This table contains 8 crystals of space group P4/nmm together with their elastic constant C12, longitudinal speed of sound, elastic constant C44 and elastic constant C11, each calculated with MACE-MPA-0 as implemented in MACE.

<table>
<tr><th>crystal</th><th>C12 (GPa)</th><th>longitudinal speed of sound (km/s)</th><th>C44 (GPa)</th><th>C11 (GPa)</th></tr>
<tr><td>NaMnP</td><td>38</td><td>4.7</td><td>29.21</td><td>99.50</td></tr>
<tr><td>TaCrN</td><td>231</td><td>5.9</td><td>108.09</td><td>502.02</td></tr>
<tr><td>CdCoAs</td><td>70</td><td>3.7</td><td>0.70</td><td>144.34</td></tr>
<tr><td>ZrSiSe</td><td>71</td><td>5.9</td><td>84.93</td><td>247.16</td></tr>
<tr><td>ScInN2</td><td>65</td><td>6.9</td><td>116.01</td><td>325.54</td></tr>
<tr><td>ThCo2As2</td><td>91</td><td>4.8</td><td>73.63</td><td>234.27</td></tr>
<tr><td>TiVN</td><td>127</td><td>8.1</td><td>105.87</td><td>374.43</td></tr>
<tr><td>Ta2Ni3</td><td>159</td><td>4.7</td><td>90.73</td><td>225.75</td></tr>
</table>

Crystals with a higher longitudinal speed of sound tend to have a higher elastic constant C11, although not without exception. One deviation concerns ScInN2 and TaCrN: with 6.9 km/s against 5.9 km/s, ScInN2 has the higher longitudinal speed of sound, yet its elastic constant C11, 325.54 GPa, is lower than the 502.02 GPa of TaCrN. Grouping the table by whether the crystals contain nitrogen gives a mean longitudinal speed of sound of 7.0 km/s for those 3 crystals and 4.8 km/s for the others. The longitudinal speed of sound ranges from 3.7 km/s for CdCoAs to 8.1 km/s for TiVN.